Calculations with PBEsol in GPAW 26.7.0 gave the extinction coefficient at 589 nm, mean nearest-neighbour distance and formation energy listed here. The table holds 12 crystals that contain calcium.

```
crystal,structure,extinction coefficient at 589 nm,mean nearest-neighbour distance (Å),formation energy (eV/atom)
SrCaTi2O6,P4/mmm,0.002,2.0898,-3.20
CaWO4,I4_1/a,0.000,1.8943,-2.69
Ca4H3F5,P-43m,0.000,2.3405,-2.67
CaHF,half-Heusler,0.000,2.3374,-2.25
SrCaSn2O6,P4/mmm,0.001,2.1793,-2.23
Ca3SnO,Pm-3m,1.712,2.5896,-1.69
Ca4H7F,P-43m,0.085,2.3271,-1.00
CaAg2S2,P-3m1,0.361,2.6365,-0.90
CaMg2AsN,P4/mmm,0.884,2.3415,-0.89
Ca2Cu2AsP,P-6m2,2.471,2.5799,-0.85
CaMg2SbN,P4/mmm,0.861,2.4104,-0.82
CaMg2BiN,P4/mmm,1.325,2.4382,-0.74
```

- Compare extinction coefficient at 589 nm and formation energy. In most cases, the crystal with the higher extinction coefficient at 589 nm also has the higher formation energy.
- SrCaTi2O6 and CaHF are one exception. The extinction coefficient at 589 nm of SrCaTi2O6 is higher (0.002 against 0.000). But its formation energy is lower (−3.20 eV/atom against −2.25 eV/atom).
- Going down a group gives this series: CaMg2AsN 0.884, CaMg2SbN 0.861, CaMg2BiN 1.325. The extinction coefficient at 589 nm shows no steady trend.
- For the 3 crystals that contain fluorine, the mean extinction coefficient at 589 nm comes to 0.028. For all other crystals, it comes to 0.846.